**Computed ionisation energy and minimum direct gap, films with (100) faces that contain germanium**

Calculations with HSE06@PBE in GPAW 26.7.0 gave the ionisation energy and minimum direct gap shown below for 19 films with (100) faces that contain germanium. The geometries used here come from an earlier relaxation with r2SCAN.

```
crystal	crystal structure	film	ionisation energy (eV)	minimum direct gap (eV)
GeO2(100)	rutile	11.1 Å	9.73	3.911
SiGeO4(100)	Cmmm	15.2 Å	9.35	4.820
GeSnO4(100)	P-42_1m	9.2 Å	9.31	3.340
HfGeO4(100)	Cmmm	12.9 Å	9.12	2.918
ZrGeO4(100)	Cmmm	13.1 Å	8.98	2.813
LaTaSiGeO8(100)	I-4m2	6.9 Å	8.24	4.891
ZrSiGe2O8(100)	Cmmm	9.3 Å	8.13	2.734
Li2GeO3(100)	Cmc2_1	9.7 Å	7.49	5.670
BaLi2GeS4(100)	I-42m	16.7 Å	6.82	3.232
Li2GePbS4(100)	I-42m	16.2 Å	6.78	2.878
GeSiC2(100)	P-4m2	4.7 Å, H-capped	5.49	3.816
Si3Ge(100)	Pmn2_1	7.8 Å, H-capped	5.19	2.729
Si2Ge3Sn(100)	I-4m2	4.1 Å, H-capped	5.00	2.123
Si2Ge(100)	Imm2	7.8 Å, H-capped	4.99	1.886
SiGe3(100)	C2/m	6.5 Å, H-capped	4.97	1.758
SiGe5(100)	I-4m2	6.0 Å, H-capped	4.94	2.139
SiGe(100)	Ama2	9.8 Å, H-capped	4.82	1.595
SiGe4(100)	C2/m	17.2 Å, H-capped	4.73	1.500
SiGe2(100)	C2/m	17.8 Å, H-capped	4.62	1.419
```

Crystals with a higher ionisation energy mostly have a larger minimum direct gap as well. Compare GeSnO4(100) and Li2GeO3(100). The ionisation energy is 9.31 eV for GeSnO4(100) and 7.49 eV for Li2GeO3(100), and the minimum direct gap is 3.340 eV for GeSnO4(100) and 5.670 eV for Li2GeO3(100). The crystal with the higher ionisation energy thus has the smaller minimum direct gap, against the tendency.